**Volume per atom and density of crystals of space group Cm**

Below are volume per atom and density of 20 crystals of space group Cm. The values come from PBE+D3(BJ) calculations run in VASP. Mean atomic mass follows directly from composition and needs no calculation.

```
crystal       volume per atom (Å³)  mean atomic mass (u)  density (g/cm³)
GaIn3Te4                     33.84                   116            5.671
GeSnBi3SbTe8                 32.09                   140            7.247
Bi4Te5Se                     31.84                   155            8.098
Bi5SbTe5Se4                  30.93                   141            7.590
In4Bi2Te8Se                  30.84                   132            7.096
GaSb3Te4Se2                  28.46                   110            6.438
Zn2Ge2Te3Se3                 26.24                    90            5.668
Ga4Te3S3                     24.41                    76            5.156
ZrHf2TeSeS4                  23.85                    87            6.057
PtSn2Se5S                    23.77                    95            6.671
Sn4Se3S5                     23.66                    73            5.100
Hf3Se2S4                     22.46                    91            6.749
ZrMoSe4                      21.42                    84            6.499
PtSiTeSe2S                   20.99                    90            7.129
Mo4Te3SeS4                   20.11                    81            6.700
Ti2SeS3                      18.82                    45            3.985
Mo3SeS5                      17.59                    59            5.528
NbW3S8                       17.49                    75            7.128
GaB3As2N2                    12.92                    35            4.497
Al2B4P3N3                    12.73                    19            2.523
```

Density ranges from 2.523 g/cm³ for Al2B4P3N3 to 8.098 g/cm³ for Bi4Te5Se. A higher mean atomic mass generally goes with a higher density, though not in every case.

The tendency does not hold for GaIn3Te4 and NbW3S8. Despite a higher mean atomic mass (116 u against 75 u), GaIn3Te4 has a lower density, 5.671 g/cm³ against 7.128 g/cm³. Despite heavier atoms, GaIn3Te4 is less dense than NbW3S8. Its atoms take up more room, 33.84 Å³ per atom against 17.49 Å³. With density equal to mean atomic mass over volume per atom, that explains the difference. For the 4 crystals that contain bismuth, the mean density comes to 7.508 g/cm³. The other crystals give 5.719 g/cm³.